We calculate the density and volume per atom of 12 crystals of space group Fmmm with EAM, using LAMMPS 22 Jul 2025, and collect the values in the table below. We take the mean atomic mass directly from the formula rather than from the calculations.

```
crystal    density (g/cm³)  mean atomic mass (u)  volume per atom (Å³)
Fe2Co3Ni3             8.63                 58.07                 11.18
TiW4                 16.07                156.65                 16.19
WMo6                 11.49                108.51                 15.69
W2Mo3                13.82                131.11                 15.75
Fe3Co2                8.29                 57.08                 11.43
WMo2                 13.20                125.25                 15.76
Fe2Co3Pt3            14.68                109.22                 12.35
Fe2Co3Pd3             9.82                 75.97                 12.85
Ta3W2                17.75                182.11                 17.04
AgW6                 17.67                172.99                 16.25
FeCo7                 8.68                 58.55                 11.19
FeMo2                 9.52                 82.58                 14.40
```

Ta3W2 has the largest volume per atom in the table, 17.04 Å³, and Fe2Co3Ni3 has the smallest, 11.18 Å³. On the whole, the volume per atom rises with the mean atomic mass, with some exceptions. Fe2Co3Pt3 and FeMo2 go against this tendency: Fe2Co3Pt3 has the higher mean atomic mass (109.22 u against 82.58 u), yet its volume per atom is smaller (12.35 Å³ against 14.40 Å³). Averaged over the 5 crystals that contain cobalt, the volume per atom is 11.80 Å³, compared with 15.87 Å³ for the rest. The series Fe2Co3Ni3 11.18 Å³, Fe2Co3Pd3 12.85 Å³, Fe2Co3Pt3 12.35 Å³ differs only in one element, taken from successive rows of one group, and the volume per atom does not follow a single direction.